Results for crystals that contain aluminium: band gap and effective hole mass

We calculate the band gap and effective hole mass of 12 crystals that contain aluminium with TPSS, using VASP 6.6.1, and collect the values in the table below. The crystal structures come from a prior relaxation with r2SCAN. The mean atomic mass column derives from the formula of each crystal, not from the calculations.

\begin{tabular}{lrrr}
\hline
crystal & mean atomic mass (u) & band gap (eV) & hole mass (mₑ) \\
\hline
Al3In3WO12 (R3) & 42 & 2.950 & 6.8 \\
YScAl4N6 (Cm) & 27 & 2.542 & 1.5 \\
Al4In2WO12 (P1) & 38 & 2.873 & 1.4 \\
La2LuAlO6 (C2/m) & 58 & 3.896 & 1.3 \\
Sc2Al3InN6 (Cm) & 31 & 1.811 & 0.7 \\
YSc4AlIn2N8 (C2/m) & 40 & 1.188 & 0.5 \\
Al2Ga2SbAs2P (Aem2) & 62 & 0.801 & 0.2 \\
Al2B3Sb5 (C2) & 70 & 0.692 & 0.2 \\
Al5Ga3Sb2As6 (Cm) & 65 & 0.822 & 0.2 \\
AlGa4InAs5P (Cm) & 69 & 0.700 & 0.1 \\
Al5Ga3Sb8 (Cm) & 82 & 0.554 & 0.1 \\
Al5Ga3Sb7As (P1) & 79 & 0.435 & 0.1 \\
\hline
\end{tabular}

The largest band gap belongs to La2LuAlO6 (3.896 eV), the smallest to Al5Ga3Sb7As (0.435 eV). In general, the band gap rises with the effective hole mass, although not in every case. YScAl4N6 departs from this tendency: its effective hole mass is larger than that of La2LuAlO6 (1.5 mₑ against 1.3 mₑ), yet its band gap is smaller (2.542 eV against 3.896 eV).